**Computed electron affinity, ionisation energy and band gap, films that contain indium**

Given: the electron affinity, ionisation energy and band gap of 18 films that contain indium, as calculated with LAK in VASP 6.6.1. The geometries come from an earlier relaxation with another method, PBEsol.

```
crystal            crystal structure                     film  electron affinity (eV)  ionisation energy (eV)  band gap (eV)
CsInO2(11-20)               P6_3/mmc                    3.4 Å                   1.860                    4.57          2.706
Al3InO6(100)                       –  12 Å, In at the surface                   2.923                    6.82          3.898
YInN2(001)                  I4_1/amd                    9.3 Å                   3.468                    3.85          0.379
In2SbP(110)                        –   8 Å, Sb at the surface                   3.565                    4.36          0.790
In2SbAs(110)                       –   9 Å, Sb at the surface                   3.616                    4.61          0.990
GaInSb2(11-20)                  P3m1                    8.9 Å                   3.705                    4.88          1.179
GaIn4As2P3(11-20)                R3m                    8.3 Å                   3.754                    5.44          1.685
AlIn2Sb3(100)                  I-4m2                    9.1 Å                   3.779                    4.79          1.008
InP(110)                           –    8 Å, P at the surface                   3.779                    5.62          1.836
GaInP2(11-20)                    R3m                    8.0 Å                   3.869                    5.69          1.821
AlIn2P3(100)                   I-4m2                    8.1 Å                   3.932                    5.73          1.796
Al2GaInSb4(010)                   Cm                   11.0 Å                   3.957                    4.82          0.867
AlIn2Sb2P(010)                  Imm2                   11.0 Å                   4.009                    4.65          0.642
InAlN2(11-20)                    R3m                    8.3 Å                   4.050                    5.34          1.287
LiInTe2(11-20)                  P3m1                    9.0 Å                   4.125                    5.78          1.657
InAgO2(11-20)                   R-3m                    8.2 Å                   4.332                    5.21          0.879
In2TeS(100)                   Pmn2_1                    8.4 Å                   4.352                    5.52          1.171
In2O3(110)                      C2/m                    6.4 Å                   5.202                    7.05          1.846
```

The highest ionisation energy belongs to In2O3(110), at 7.05 eV, and the lowest ionisation energy to YInN2(001), at 3.85 eV. Where the ionisation energy is higher, the band gap tends to be larger as well. An exception: In2TeS(100) has a higher ionisation energy than CsInO2(11-20) (5.52 eV against 4.57 eV), and still its band gap of 1.171 eV is smaller than that of CsInO2(11-20), 2.706 eV. With almost equal ionisation energy, 4.57 eV for CsInO2(11-20) and 4.61 eV for In2SbAs(110), the two still differ clearly in band gap, 2.706 eV against 0.990 eV.